### Minimum optical phonon frequency and density for a set of crystals that contain zirconium

The following values of the minimum optical phonon frequency and density refer to 9 crystals that contain zirconium and were obtained from PBEsol calculations performed with the unnamed code. Unlike the other columns, the mean atomic mass is obtained from the formula alone and not from the calculations.

| crystal | mean atomic mass (u) | min. optical phonon at Γ (cm⁻¹) | density (g/cm³) |
|---|---|---|---|
| SrZrTi2O6 (P4/mmm) | 37.06 | -140 | 5.42 |
| ZrSnO4 (Cmmm) | 45.66 | 117 | 6.07 |
| Zr2TiMoN4 (P3m1) | 47.79 | 95 | 7.28 |
| Zr2HfTiN4 (P4/mmm) | 58.10 | 166 | 8.64 |
| Zr2Nb4C3 (P-3m1) | 65.57 | -37 | 7.45 |
| ZrHf2TiN4 (I-4m2) | 69.01 | 127 | 10.35 |
| ZrHf2CN2 (P-3m1) | 81.37 | 120 | 11.42 |
| Zr2AlSb3 (P-4m2) | 95.79 | 87 | 7.22 |
| Zr2GaSb3 (P-4m2) | 102.91 | 87 | 7.81 |

Taken as a whole, the data suggest that a higher density is usually accompanied by a higher minimum optical phonon frequency. An exception is Zr2Nb4C3 compared with ZrSnO4: its density is higher, 7.45 g/cm³ against 6.07 g/cm³, yet its minimum optical phonon frequency, -37 cm⁻¹, is lower than the 117 cm⁻¹ of ZrSnO4. ZrHf2CN2 and Zr2HfTiN4 likewise depart from the tendency: ZrHf2CN2 has the higher density (11.42 g/cm³ against 8.64 g/cm³), but its minimum optical phonon frequency of 120 cm⁻¹ is lower than that of Zr2HfTiN4, which is 166 cm⁻¹. With 166 cm⁻¹, Zr2HfTiN4 shows the highest minimum optical phonon frequency of the set, while SrZrTi2O6, with -140 cm⁻¹, shows the lowest. The phonon frequencies are listed in the table. By convention, an imaginary frequency is given as a negative number, and any such frequency shows that the structure is unstable in this form.